Computed mean nearest-neighbour distance, effective electron mass and effective hole mass of selected crystals of space group Imm2

For each of 8 crystals of space group Imm2, the table lists the mean nearest-neighbour distance, effective electron mass and effective hole mass. These are computed values, obtained with SCAN as implemented in VASP.

```
crystal    mean nearest-neighbour distance (Å)  electron mass (mₑ)  hole mass (mₑ)
MgCd2S3                                  2.471               0.207           0.508
YAl3InN5                                 2.079               0.467           0.486
MgCd2Se3                                 2.589               0.142           0.385
AlIn4AsP4                                2.509               0.092           0.189
AlIn2SbP2                                2.529               0.086           0.147
YGa3InN5                                 2.141               0.365           0.536
MgCd2Te3                                 2.800               0.124           0.278
GaIn4AsP4                                2.512               0.063           0.148
```

In most cases, the crystals with a larger effective electron mass are also those with a larger effective hole mass. Compare YAl3InN5 with MgCd2S3. The effective electron mass of YAl3InN5 is larger (0.467 mₑ against 0.207 mₑ), while its effective hole mass is smaller (0.486 mₑ against 0.508 mₑ), contrary to the tendency.